This table gives calculated minimum optical phonon frequency, elastic constant C33, volume per atom and bulk modulus for 9 crystals of space group R3m. The calculations used SevenNet-0 and were run in SevenNet.

```
crystal       min. optical phonon at Γ (cm⁻¹)  C33 (GPa)  volume per atom (Å³)  bulk modulus (GPa)
Si6GeC7                                    90      406.4                10.742              201.09
YSc2Al2N5                                  81      446.8                10.961              226.02
HfTaSiC                                   117      253.7                14.821              173.80
BaZrO2F2                                   62      179.6                15.201              114.15
TiCrCo2Sb2                                 73      173.2                17.053              109.65
Ti5Pt5Si2Ge3                               24      180.2                17.601              148.23
Si3Sn                                      93       96.1                23.451               62.34
AlGaIn3P5                                  42      106.7                24.115               63.15
In7Au4Sb                                   13       56.6                25.236               46.88
```

The highest bulk modulus belongs to YSc2Al2N5 (226.02 GPa), the lowest to In7Au4Sb (46.88 GPa). Each crystal holds the same rank in elastic constant C33 as in bulk modulus.